**Density and volume per atom of crystals that contain beryllium**

The table listed the density and volume per atom of 12 crystals that contain beryllium, calculated with PBE in VASP. The column of mean atomic masses was obtained from the formulas, not from the calculations.

```
crystal    structure  density (g/cm³)  volume per atom (Å³)  mean atomic mass (u)
ZnBe2Te5        I4/m             5.90                 25.37                    90
Zn2BeTe3        P4mm             5.01                 28.86                    87
Be3CdTe4       Pm-3m             6.09                 22.13                    81
Rb3LuBe2       P-4m2             2.99                 41.64                    75
Be3Te2Se       P-4m2             3.80                 26.32                    60
ZnBeSe         P-6m2             5.14                 16.51                    51
ZnBe3Se4       P-4m2             4.45                 19.05                    51
BeCdS4            P4             2.75                 25.16                    42
Be3CdS4       Pmn2_1             3.28                 16.94                    33
Be2Co          P-3m1             5.04                  8.46                    26
Mg3Be     Cu3Au type             1.80                 18.84                    20
KBe5C2        P6/mmm             1.73                 13.02                    14
```

Crystals with a higher mean atomic mass tended to have a higher density as well. An exception was Rb3LuBe2: its mean atomic mass of 75 u was higher than the 26 u of Be2Co, yet its density, 2.99 g/cm³, was lower than that of Be2Co, 5.04 g/cm³.

Despite having heavier atoms, Rb3LuBe2 was less dense than Be2Co. Each atom took up 41.64 Å³, against 8.46 Å³ for Be2Co, and this explained the result. The 4 crystals that contain tellurium had a mean density of 5.20 g/cm³, the others a mean of 3.40 g/cm³. No crystal in the table exceeded Be3CdTe4 in density, which came to 6.09 g/cm³, and none fell below KBe5C2, at 1.73 g/cm³.